Calculated Fermi velocity and volume per atom of crystals that contain copper

This table summarizes calculated values of Fermi velocity and volume per atom for 9 crystals that contain copper. Each value comes from LDA, as implemented in SIESTA 5.4.2.

```
crystal   structure  mean Fermi velocity (×10⁵ m/s)  volume per atom (Å³)
ZrInCu2     Heusler                           7.096                 15.45
Cu2AuSb       F-43m                           5.494                 16.03
CuPbSe2      P4/mmm                           5.408                 22.29
Cu3Ir          Cmmm                           5.218                 12.05
AlCoCuW        P4mm                           3.584                 12.24
CuW            R-3m                           5.866                 13.55
AlNiCu2       F-43m                           8.496                 11.23
NiCuPdSn       Pmmm                           5.995                 13.64
CuAuSn2       P-3m1                          11.713                 19.73
```

Of all entries, CuPbSe2 shows the largest volume per atom and AlNiCu2 the smallest. The volume per atom does not follow the Fermi velocity in any recognizable way across these crystals. Consider Cu2AuSb and CuPbSe2: their Fermi velocities nearly coincide (5.494 ×10⁵ m/s and 5.408 ×10⁵ m/s), whereas the volume per atom is 16.03 Å³ for the former and 22.29 Å³ for the latter.